For 12 crystals of space group R3m, we calculated the band gaps with r2SCAN, using the unnamed plane-wave code. The results are collected in the table that follows. One column is different in kind: the mean atomic mass is simply worked out from the formula of each crystal.

| crystal | mean atomic mass (u) | band gap (eV) |
|---|---|---|
| BH12C3N | 4 | 6.83 |
| ScAlMgO4 | 23 | 5.07 |
| C | 12 | 4.19 |
| Be3N2 | 11 | 3.42 |
| SiC3 | 16 | 1.88 |
| GaAlAs2 | 62 | 1.35 |
| ZrCl2 | 54 | 1.14 |
| InGaP2 | 62 | 1.09 |
| GeSb2Te4 | 118 | 0.42 |
| InGaAs2 | 84 | 0.12 |
| TiAl3 | 32 | 0.00 |
| Al | 27 | 0.00 |

The 3 crystals that contain carbon have a mean band gap of 4.30 eV, while the rest average 1.40 eV. The band gap and the mean atomic mass are broadly linked in an inverse way, in that crystals with a larger band gap mostly show a lower mean atomic mass.

Compare GaAlAs2 and Al: the band gap is larger for GaAlAs2 (1.35 eV, against 0.00 eV), while the mean atomic mass is higher (62 u, against 27 u). Likewise, when InGaP2 is compared with TiAl3, the band gap is larger for InGaP2 (1.09 eV, against 0.00 eV for TiAl3), but the mean atomic mass of InGaP2 is higher than that of TiAl3, with 62 u against 32 u.